The following table gives calculated Debye temperature, Poisson's ratio and mean nearest-neighbour distance for 13 crystals that contain lithium. The calculations used MACE-MPA-0 and were carried out with MACE.

```
crystal            structure  elastic Debye temperature (K)  Poisson's ratio  mean nearest-neighbour distance (Å)
LiZn2O3                 C2/c                          489.4             0.31                                 2.08
Li2IBr                P4/mmm                          215.3             0.24                                 2.88
Li2ScSbS4               C2/m                          351.3             0.27                                 2.64
LiMg2Zn              Heusler                          364.0             0.22                                 2.86
LiTa2AgO6                R-3                          463.2             0.26                                 2.05
LiNdSO                P4/nmm                          383.0             0.26                                 2.38
Na2Li2Ta3NbO12            R3                          461.6             0.24                                 1.99
CaLiBi          half-Heusler                          182.9             0.30                                 3.11
LiCuIr2O6                 R3                          379.2             0.36                                 1.92
LiInSe2             I4_1/amd                          234.7             0.25                                 2.73
NaLiNbSbS6                R3                          219.3             0.32                                 2.49
LiAg2Sn                Pm-3m                          180.3             0.37                                 2.78
LiCuH2                  R-3m                          378.6             0.21                                 1.64
```

Values of the mean nearest-neighbour distance lie between 1.64 Å, for LiCuH2, and 3.11 Å, for CaLiBi. Crystals with a higher Debye temperature tend to have a smaller mean nearest-neighbour distance, although the relation is not strict. LiZn2O3 and LiCuH2 run against the tendency: with a Debye temperature of 489.4 K against 378.6 K, LiZn2O3 has the higher Debye temperature, whereas its mean nearest-neighbour distance, 2.08 Å against 1.64 Å, is larger. Although their Debye temperature is almost equal, 383.0 K for LiNdSO and 378.6 K for LiCuH2, the mean nearest-neighbour distance differs markedly: 2.38 Å against 1.64 Å.